Mean nearest-neighbour distance, density and formation energy of crystals of space group P3m1 that contain oxygen

Below are 13 crystals of space group P3m1 that contain oxygen with their mean nearest-neighbour distance, density and formation energy. The values come from LDA calculations run in VASP. Unlike the other columns, the mean atomic mass needs no calculation. The formula fixes it.

| crystal | mean nearest-neighbour distance (Å) | density (g/cm³) | formation energy (eV/atom) | mean atomic mass (u) |
|---|---|---|---|---|
| SrSiCO | 1.9921 | 3.602 | -0.0737 | 35.93 |
| Mg3ZnO4 | 1.9534 | 3.647 | -2.6590 | 25.29 |
| NaGaO2 | 1.8806 | 4.067 | -1.8558 | 31.18 |
| BaSiCO | 2.0163 | 4.567 | -0.0026 | 48.36 |
| EuSiCO | 1.9716 | 5.627 | -0.4648 | 52.01 |
| LaAgSO | 2.3746 | 5.871 | -1.9066 | 73.71 |
| ScInO3 | 2.0984 | 6.083 | -2.8297 | 41.55 |
| MnCd2NiO4 | 1.9826 | 6.289 | -1.0139 | 50.31 |
| Zn2CdO3 | 1.9705 | 6.343 | -1.5033 | 48.53 |
| LaAgSeO | 2.3983 | 6.376 | -1.7767 | 85.44 |
| Ga2CuAgO4 | 1.8979 | 6.434 | -1.2590 | 46.86 |
| Cu2SeO | 1.9922 | 6.509 | -0.2646 | 55.52 |
| LaAgTeO | 2.3992 | 6.625 | -1.6183 | 97.59 |

The mean atomic mass mostly follows the mean nearest-neighbour distance. A larger mean nearest-neighbour distance usually comes with a higher mean atomic mass. ScInO3 and EuSiCO go against this. Although ScInO3 has the larger mean nearest-neighbour distance of the two (2.0984 Å and 1.9716 Å), its mean atomic mass of 41.55 u is lower than the 52.01 u of EuSiCO.

Likewise, SrSiCO has a larger mean nearest-neighbour distance than Zn2CdO3 (1.9921 Å against 1.9705 Å), while its mean atomic mass is lower (35.93 u against 48.53 u). The mean nearest-neighbour distance ranges from 1.8806 Å for NaGaO2 to 2.3992 Å for LaAgTeO. As a rule, LDA gives slightly too small volumes and hence slightly too high densities.